Work function and density of states near the Fermi level for a set of films with (100) faces

Listed below are 14 films with (100) faces. For each, the work function and density of states near the Fermi level were obtained by calculation with LDA in VASP. Structural relaxation preceded the calculations and was carried out with PBE.

\begin{tabular}{lrrrr}
\hline
crystal & crystal structure & film & work function (eV) & DOS within 0.2 eV of the Fermi level (states/eV per atom) \\
\hline
IrO2(100) & rutile & 11.3 Å & 6.494 & 0.807 \\
TaNbSe8(100) & P422 & 18.0 Å & 5.511 & 0.299 \\
TaNi3(100) & Pmmn & 8.5 Å & 5.111 & 0.710 \\
WSiGe(100) & I4mm & 9.9 Å & 5.069 & 0.586 \\
MoSiGe(100) & I4mm & 4.9 Å & 5.034 & 0.571 \\
TaSiAs(100) & P4/nmm & 5.3 Å & 4.942 & 0.883 \\
WP2(100) & C2/m & 14.9 Å & 4.895 & 0.439 \\
W4BO(100) & I-4m2 & 8.7 Å & 4.860 & 0.540 \\
BaNiCuAs2(100) & I-4m2 & 4.2 Å & 4.687 & 0.601 \\
AlSb(100) & I-4m2 & 13.7 Å & 4.340 & 0.407 \\
TiSi2(100) & Fddd & 4.8 Å & 4.147 & 0.655 \\
TiPtSi2(100) & Pmn2\_1 & 7.1 Å & 4.072 & 0.638 \\
Zr3Si2(100) & P4/mbm & 7.1 Å & 3.802 & 1.131 \\
CaMnSi(100) & P4/nmm & 7.9 Å & 3.445 & 0.731 \\
\hline
\end{tabular}

A relation between the work function and the density of states near the Fermi level is not apparent from these data. A mean density of states near the Fermi level of 0.742 states/eV per atom is found for the 7 crystals that contain silicon, and one of 0.543 states/eV per atom for the rest. The work function hardly distinguishes TaSiAs(100) from W4BO(100) (4.942 eV against 4.860 eV). The density of states near the Fermi level, however, is 0.883 states/eV per atom for TaSiAs(100) and 0.540 states/eV per atom for W4BO(100).